The table below lists the density of states near the Fermi level and elastic constant C44 of 14 crystals of space group F-43m. All values were calculated with PBE in the unnamed code.

```
crystal   DOS within 0.2 eV of the Fermi level (states/eV per atom)  C44 (GPa)
Li2CdPt                                                        0.31       33.5
NiCuAgSn                                                       0.42       58.2
Mn2CoSi                                                        0.75      151.9
AlNiCu2                                                        0.41      110.3
GdCdHgPt                                                       0.60       19.4
Li2InPt                                                        0.36       43.0
MnAlNiSi                                                       0.55      114.7
Li2PtSb                                                        0.31       57.0
CoW2Si                                                         0.52       73.0
Na2CdPb                                                        0.22       17.5
NiCu2Sn                                                        0.39       69.5
InNiCu2                                                        0.44       68.5
Li2GaPt                                                        0.35       60.7
Na2CdGe                                                        0.12       16.8
```

Of the crystals in the table, Mn2CoSi has the highest elastic constant C44, at 151.9 GPa, and Na2CdGe has the lowest, at 16.8 GPa. The elastic constant C44 mostly follows the density of states near the Fermi level, so that a higher density of states near the Fermi level tends to come with a higher elastic constant C44. NiCu2Sn and GdCdHgPt are one counterexample. The density of states near the Fermi level of GdCdHgPt (0.60 states/eV per atom) is higher than that of NiCu2Sn (0.39 states/eV per atom), but the elastic constant C44 of GdCdHgPt (19.4 GPa) is lower than that of NiCu2Sn (69.5 GPa). Taken together, the 3 crystals in the table that contain silicon have a mean elastic constant C44 of 113.2 GPa. For the other crystals, the mean is 50.4 GPa.